# Band gaps for a set of crystals of 5 elements

For 7 crystals of 5 elements, we calculated the band gaps with LAK in VASP, and the results are collected in the table below. Prior to these calculations, all structures were relaxed with LDA. From the formula alone, the mean atomic mass is fixed, so it is not a computed result.

| crystal | structure | mean atomic mass (u) | band gap (eV) |
|---|---|---|---|
| Zr2HfTaNb4W4 | Pmm2 | 137.4 | 0.000 |
| Cs2Hg2Sb2Se3S3 | Cm | 103.6 | 1.338 |
| HfSiGePbO8 | P-1 | 51.2 | 2.020 |
| BaSrZrPbO6 | Pmmm | 61.9 | 2.582 |
| Ba4Hf2TiPbO12 | I4/mmm | 67.7 | 2.644 |
| Ca2LiLaTi4O12 | I4/mmm | 30.5 | 2.674 |
| BaSrZrTiO6 | Pmmm | 46.0 | 3.001 |

A larger band gap mostly goes together with a lower mean atomic mass. For Ba4Hf2TiPbO12 and HfSiGePbO8, the trend does not hold: the band gap is 2.644 eV for Ba4Hf2TiPbO12 and 2.020 eV for HfSiGePbO8, whereas the mean atomic mass is 67.7 u and 51.2 u, respectively, so the mean atomic mass of Ba4Hf2TiPbO12 is higher. The 3 crystals that contain titanium have a mean band gap of 2.773 eV, compared with 1.485 eV for the rest.